Crystals of two elements and their volume per atom and density

The table below lists the volume per atom and density of 10 crystals of two elements, calculated with PBE in VASP 6.6.1. The mean atomic mass column needs no calculation of the crystal. The formula fixes it. Keep in mind that PBE tends to give slightly too large volumes, and therefore slightly too low densities.

| crystal | structure | mean atomic mass (u) | volume per atom (Å³) | density (g/cm³) |
|---|---|---|---|---|
| B3C | Im-3m | 11 | 6.29 | 2.93 |
| Ru4B | Im-3m | 83 | 13.92 | 9.90 |
| Ag3Os | P4/mmm | 128 | 16.73 | 12.75 |
| AgRh4 | P-43m | 104 | 18.84 | 9.16 |
| SnS | Cmmm | 75 | 23.24 | 5.39 |
| Sc3Cu2 | Pm-3m | 52 | 23.75 | 3.66 |
| Ir3Sn | R-3m | 174 | 25.91 | 11.14 |
| ReSb2 | CdI2 type | 143 | 26.69 | 8.91 |
| Zn6Tl | Pm-3m | 85 | 32.07 | 4.41 |
| La5O | I4/mmm | 118 | 39.88 | 4.93 |

Start with the extremes: the density is highest for Ag3Os, at 12.75 g/cm³, and lowest for B3C, at 2.93 g/cm³. In most cases a crystal with a higher density than another also has a higher mean atomic mass.

La5O and Ru4B break the rule: Ru4B has a higher density (9.90 g/cm³ against 4.93 g/cm³) and still a lower mean atomic mass (83 u against 118 u). Density is mean atomic mass over volume per atom. For La5O the volume per atom is 39.88 Å³ and for Ru4B it is 13.92 Å³, so La5O ends up less dense even though its atoms are heavier.